### Calculated band gap, density and effective electron mass of crystals of space group I-4m2 that contain sulfur

The table lists the band gap, density and effective electron mass of 8 crystals of space group I-4m2 that contain sulfur, calculated with LDA in VASP.

```
crystal     band gap (eV)  density (g/cm³)  electron mass (mₑ)
Cd4HgSeS4            0.47            5.733                 0.1
ZnCd6S7              1.04            4.926                 0.1
Mg2CdHg2S5           0.84            5.113                 0.1
MgCd4SeS4            1.08            4.670                 0.1
Zn5TeS4              1.05            4.793                 0.1
Cd4SnSeS4            0.52            4.916                 0.2
Cd4PbSeS4            0.96            5.426                 0.2
Mg6ZnS7              2.99            2.409                 0.2
```

The largest band gap in the table belongs to Mg6ZnS7 (2.99 eV), the smallest to Cd4HgSeS4 (0.47 eV). There is a general tendency for the density to be lower in crystals where the band gap is larger. Compare Cd4PbSeS4 and Cd4SnSeS4: the band gap of Cd4PbSeS4 is larger (0.96 eV against 0.52 eV), while its density of 5.426 g/cm³ is higher than the 4.916 g/cm³ of Cd4SnSeS4. Crystals that contain zinc (3 of them) average 1.69 eV in band gap, compared with 0.77 eV for the remaining entries.